**A comparison of maximum atomic spin moment, longitudinal speed of sound and Poisson's ratio across crystals of two elements**

Calculations with r2SCAN+rVV10 in VASP 6.6.1 provide the maximum atomic spin moment, longitudinal speed of sound and Poisson's ratio of 6 crystals of two elements, which are set out in the table below. Whereas the other quantities were calculated, the mean atomic mass is obtained directly from the formula of each crystal.

```
crystal             max. spin moment of an atom (μB)  longitudinal speed of sound (km/s)  mean atomic mass (u)  Poisson's ratio
Fe4N (Pm-3m)                                    3.06                                 5.7                  47.5            0.446
FeCo (CsCl type)                                3.03                                 6.5                  57.4            0.260
MnRh (CsCl type)                                3.71                                 5.7                  78.9            0.293
VTe2 (Pa-3)                                     2.55                                 4.3                 102.0            0.210
EuTe (rock salt)                                6.56                                 3.3                 139.8            0.237
MnPt3 (Cu3Au type)                              4.04                                 4.6                 160.0            0.314
```

The longitudinal speed of sound and the mean atomic mass tend to run in opposite directions here: a higher longitudinal speed of sound usually goes together with a lower mean atomic mass. An exception can be seen in FeCo compared with Fe4N, since FeCo has a higher longitudinal speed of sound (6.5 km/s as opposed to 5.7 km/s) but a higher mean atomic mass (57.4 u as opposed to 47.5 u). The highest longitudinal speed of sound in the table is found for FeCo, namely 6.5 km/s, and the lowest for EuTe, namely 3.3 km/s.